The table lists the lattice parameter b and lattice parameter a of 8 crystals of space group P2/m that contain tellurium, calculated with SevenNet-l3i5 in SevenNet 0.13.0. Note on the mass column: these values follow from the formulas and are not calculated results.

```
crystal	b (Å)	a (Å)	mean atomic mass (u)
GaInTeSe	4.22	7.3441	97.8
NbMoTe2Se2	3.49	6.0910	100.3
GaInTe2	4.34	7.5066	109.9
ZrCrAgTe4	4.02	7.1423	108.8
ZnHgPb6Te8	4.63	7.9911	158.1
GeSnTe2	4.40	7.6199	111.6
NbPtTe2Se2	3.80	6.6153	116.9
ZrPdTe2S2	3.76	6.2705	86.2
```

If the table is sorted by lattice parameter b, the lattice parameter a column ends up sorted as well, in the same direction and without exception.